# Calculated maximum zone-centre phonon frequency without LO shift, minimum optical phonon frequency and mean nearest-neighbour distance for crystals that contain phosphorus

This entry recorded the maximum zone-centre phonon frequency without LO shift, minimum optical phonon frequency and mean nearest-neighbour distance of 13 crystals that contain phosphorus. All values were calculated at the PBEsol level with GPAW.

<table>
<tr><th>crystal</th><th>structure</th><th>max. phonon at Γ, no LO shift (cm⁻¹)</th><th>min. optical phonon at Γ (cm⁻¹)</th><th>mean nearest-neighbour distance (Å)</th></tr>
<tr><td>AgPO3</td><td>R3m</td><td>1201.6</td><td>-141.70</td><td>1.69</td></tr>
<tr><td>B2PN</td><td>R3m</td><td>988.9</td><td>288.95</td><td>1.68</td></tr>
<tr><td>BP</td><td>wurtzite</td><td>808.2</td><td>209.48</td><td>1.95</td></tr>
<tr><td>BeGeP2</td><td>I-42d</td><td>616.8</td><td>131.13</td><td>2.20</td></tr>
<tr><td>Al2InBiP2</td><td>Cm</td><td>430.7</td><td>50.14</td><td>2.45</td></tr>
<tr><td>TaP</td><td>I4_1md</td><td>410.0</td><td>143.07</td><td>2.51</td></tr>
<tr><td>TaVP2</td><td>Imm2</td><td>408.4</td><td>179.54</td><td>2.42</td></tr>
<tr><td>MgGeP2</td><td>I-42d</td><td>384.1</td><td>97.79</td><td>2.39</td></tr>
<tr><td>Ru2P</td><td>antifluorite</td><td>370.6</td><td>209.95</td><td>2.38</td></tr>
<tr><td>LuZnAgP2</td><td>P3m1</td><td>306.6</td><td>84.21</td><td>2.53</td></tr>
<tr><td>In3SbAsP</td><td>P3m1</td><td>303.3</td><td>32.00</td><td>2.63</td></tr>
<tr><td>SrCuP</td><td>P6_3/mmc</td><td>276.3</td><td>97.56</td><td>2.62</td></tr>
<tr><td>Pt2P</td><td>antifluorite</td><td>248.2</td><td>124.75</td><td>2.47</td></tr>
</table>

The table showed a tendency for crystals of larger mean nearest-neighbour distance to have a lower maximum zone-centre phonon frequency without LO shift. Not every crystal followed this tendency. Al2InBiP2, with a mean nearest-neighbour distance of 2.45 Å, had a larger mean nearest-neighbour distance than Ru2P (2.38 Å), yet its maximum zone-centre phonon frequency without LO shift of 430.7 cm⁻¹ was higher than the 370.6 cm⁻¹ of Ru2P. TaP and MgGeP2 likewise did not follow the tendency: with 2.51 Å against 2.39 Å, TaP had the larger mean nearest-neighbour distance, while its maximum zone-centre phonon frequency without LO shift was higher, at 410.0 cm⁻¹ against 384.1 cm⁻¹ for MgGeP2. No crystal in the table exceeded In3SbAsP in mean nearest-neighbour distance, which came to 2.63 Å, and none fell below B2PN, at 1.68 Å. A negative entry among the tabulated phonon frequencies marked an imaginary mode and meant that the structure was not stable in this form.